**Table of formation energy, mean nearest-neighbour distance and density: crystals of four elements**

The following table holds 18 crystals of four elements together with their formation energy, mean nearest-neighbour distance and density, all calculated by me with PBEsol in VASP 6.6.1.

```
crystal      structure  formation energy (eV/atom)  mean nearest-neighbour distance (Å)  density (g/cm³)
LiTa2AuO6           R3                     -2.2473                               1.9933              9.6
MgInHC          P4/mmm                      0.5155                               2.1957              5.0
Mn3Pd3AsP2         P-6                     -0.3357                               2.4263              8.2
Rb2SnI5Cl         I4mm                     -1.1341                               3.0158              4.4
CaScSiH          P-6m2                     -0.4690                               2.3575              2.6
CoNi2Cu6Pt3       Pmm2                     -0.0429                               2.5388             13.0
Ta2WMoN4          P3m1                     -0.8954                               2.1699             14.1
Y3AlCdS7          P6_3                     -1.6414                               2.4873              4.3
LaPt2GePb         Pmm2                     -0.7121                               2.7142             12.5
Al2GaBP4            Cm                     -0.3140                               2.1748              3.0
La2ScNiO6       P4/mmm                     -2.8631                               2.0662              6.6
K4TiCO6             C2                     -2.0359                               1.8911              2.6
TaNb2AsO10         P-4                     -2.3531                               1.7799              5.4
Ba2NiMoO6        Fm-3m                     -2.2929                               2.1248              6.8
NaHf2SbO6        I-42m                     -2.6755                               2.1427              7.8
KMgScH6          P-6m2                     -0.1947                               2.1006              2.2
SrTi2PbO6         Imm2                     -2.8470                               2.0233              6.7
Sr2HfPbO6         C2/m                     -2.6592                               2.1558              7.8
```

The density is highest for Ta2WMoN4, with 14.1 g/cm³, and lowest for KMgScH6, with 2.2 g/cm³. I looked for a connection between the mean nearest-neighbour distance and the density but see none that is clear. Nearly the same mean nearest-neighbour distance does not mean the same density here: MgInHC has 2.1957 Å and 5.0 g/cm³, Ta2WMoN4 has 2.1699 Å and 14.1 g/cm³.